Using VASP 6.6.1 at the LDA level, I obtained the minimum direct gaps for 6 crystals of space group P2_1/c, as tabulated below. The geometries come from an earlier relaxation with HSE06+D3, not from the method used for the properties. I list the mean atomic mass for reference. It follows from the chemical formula rather than from the calculations.

```
crystal  minimum direct gap (eV)  mean atomic mass (u)
H2C4NO                     3.160                 10.01
H4CSN2                     4.193                  9.51
H2C4SN                     2.895                 12.02
CdH6C2                     3.740                 15.83
H2SeC4N                    2.745                 17.88
HC5SIO                     1.172                 26.22
```

A larger minimum direct gap mostly goes along with a lower mean atomic mass in this set. An exception: CdH6C2 has a larger minimum direct gap than H2C4NO (3.740 eV against 3.160 eV), yet its mean atomic mass of 15.83 u is higher than the 10.01 u of H2C4NO. The minimum direct gap ranges from 1.172 eV for HC5SIO to 4.193 eV for H4CSN2. I stress that calculations of this kind cannot tell whether every crystal here can be synthesised. Some are known only on paper.